For 18 point defects in crystals that contain molybdenum, the outward shift of the neighbours and maximum shift of a host atom given here were computed at the r2SCAN level using the unnamed code.

| crystal | crystal structure | defect | mean outward shift of neighbours (Å) | max. shift of a host atom (Å) |
|---|---|---|---|---|
| MoSiC2 | P3m1 | Si vacancy (site 1 of 2), cell of 31 atoms | 0.197 | 0.235 |
| Sr2AlMoO6 | Fm-3m | Al vacancy, cell of 39 atoms | 0.130 | 0.130 |
| Ba2CaMoO6 | I4/m | O vacancy (6-fold site), cell of 29 atoms | 0.086 | 0.332 |
| WMoS4 | – | S-on-W antisite, sheet, cell of 36 atoms | 0.070 | 0.111 |
| TaNb4Mo5 | P4/mmm | Ta-on-Mo antisite (site 3 of 3), cell of 40 atoms | 0.028 | 0.029 |
| NbMoN2 | P3m1 | Mo vacancy (site 2 of 2), cell of 31 atoms | 0.027 | 0.144 |
| WMoSi4 | Cmmm | Si-on-Mo antisite, cell of 48 atoms | 0.027 | 0.045 |
| W2MoSi5Ge | Cm | Si vacancy (next to 1 Ge, 1 Mo, 4 Si and 4 W), cell of 26 atoms | 0.000 | 0.118 |
| MoN | P6_3mc | N vacancy (site 2 of 2), cell of 47 atoms | −0.001 | 0.056 |
| WMo8 | I4/mmm | Mo vacancy (next to 8 Mo), cell of 26 atoms | −0.001 | 0.019 |
| Al5Mo | R-3c | Mo vacancy, cell of 35 atoms | −0.007 | 0.066 |
| TaCo6Mo | P-6m2 | Co vacancy (site 2 of 2), cell of 23 atoms | −0.015 | 0.107 |
| WMo | C2/m | W vacancy (next to 2 Mo and 6 W), cell of 23 atoms | −0.016 | 0.036 |
| W2MoS6 | – | S vacancy (next to 2 Mo and 1 W), sheet, cell of 26 atoms | −0.018 | 0.069 |
| TiAl6Mo | C2/m | Al vacancy (next to 8 Al, 2 Mo and 2 Ti), cell of 23 atoms | −0.019 | 0.098 |
| Nb3Mo13 | Pm-3m | Mo vacancy (site 4 of 4), cell of 31 atoms | −0.034 | 0.085 |
| Ti3MoSi4 | Pmmm | Ti vacancy (site 1 of 3), −1.5% biaxial strain in the (010) plane, cell of 31 atoms | −0.041 | 0.157 |
| AlMoB | Cmcm | Al vacancy, cell of 29 atoms | −0.066 | 0.227 |

The outward shifts of the neighbours range from −0.066 Å for the Al vacancy in AlMoB to 0.197 Å for the Si vacancy in MoSiC2. Within this table, knowing the outward shift of the neighbours of a crystal gives little indication of its maximum shift of a host atom.